**Computed formation energy, maximum zone-centre phonon frequency without LO shift, mean nearest-neighbour distance and elastic constant C12, crystals that contain phosphorus**

We calculate the formation energy, maximum zone-centre phonon frequency without LO shift, mean nearest-neighbour distance and elastic constant C12 of 7 crystals that contain phosphorus with optB88-vdW, using SIESTA, and collect the results in the table below.

\begin{tabular}{lrrrrr}
\hline
crystal & structure & formation energy (eV/atom) & max. phonon at Γ, no LO shift (cm⁻¹) & mean nearest-neighbour distance (Å) & C12 (GPa) \\
\hline
B2PN & P-4m2 & -0.52 & 908.5 & 1.7526 & 30.3 \\
In4Sb3P & P-43m & -0.10 & 262.3 & 2.7363 & 32.3 \\
In2SbP & P3m1 & -0.10 & 280.3 & 2.6782 & 33.5 \\
CdPbPF & P4/nmm & -0.95 & 291.0 & 2.6606 & 37.3 \\
GaBAsP & R3m & -0.14 & 695.0 & 2.1283 & 42.7 \\
Y4PN3 & Pm-3m & -1.82 & 420.9 & 2.5673 & 55.6 \\
La2PN & P4/mmm & -1.42 & 264.8 & 2.8668 & 57.8 \\
\hline
\end{tabular}

The table shows a tendency for formation energy to fall where elastic constant C12 rises. Compare In2SbP with B2PN: In2SbP has the higher elastic constant C12, 33.5 GPa against 30.3 GPa, while its formation energy of −0.10 eV/atom is higher than the −0.52 eV/atom of B2PN. The elastic constant C12 ranges from 30.3 GPa for B2PN to 57.8 GPa for La2PN.